Calculated density of states near the Fermi level and formation energy for a set of crystals that contain lanthanum

Below are 13 crystals that contain lanthanum with their density of states near the Fermi level and formation energy. The values were calculated with PBEsol, using Quantum ESPRESSO. The mean atomic mass in the table is not a calculated result. It follows from the formula.

| crystal | structure | mean atomic mass (u) | DOS within 0.2 eV of the Fermi level (states/eV per atom) | formation energy (eV/atom) |
|---|---|---|---|---|
| La2BiN | P4/nmm | 125.2 | 0.142 | -1.33 |
| La2CuPdSb4 | P-4m2 | 116.9 | 0.438 | -0.83 |
| LaZn | CsCl type | 102.1 | 1.006 | -0.28 |
| BaLaPd4As4 | C2/m | 100.2 | 0.385 | -0.85 |
| LaRu3SiSb | P-6m2 | 98.7 | 0.827 | -0.42 |
| SrLaPd4As4 | C2/m | 95.2 | 0.380 | -0.85 |
| La2GaCo2As | Imm2 | 90.1 | 0.851 | -0.58 |
| La2CCl | R-3m | 81.3 | 0.385 | -1.08 |
| LaSi2 | I4_1/amd | 65.0 | 0.506 | -0.73 |
| La2ScRuO6 | P4/mmm | 52.0 | 0.328 | -2.77 |
| LaYTi2S6 | Fm-3m | 51.6 | 0.412 | -1.53 |
| LaNi2B2C | I4/mmm | 48.3 | 0.369 | -0.46 |
| La2TiMnO6 | P4/mmm | 47.7 | 0.308 | -3.01 |

There is a tendency for the formation energy to be higher in crystals whose density of states near the Fermi level is higher. Compare LaYTi2S6 with LaNi2B2C: density of states near the Fermi level 0.412 states/eV per atom against 0.369 states/eV per atom, formation energy -1.53 eV/atom against -0.46 eV/atom. The density of states near the Fermi level of LaYTi2S6 is higher, and still its formation energy is lower. The formation energy is highest for LaZn (-0.28 eV/atom) and lowest for La2TiMnO6 (-3.01 eV/atom).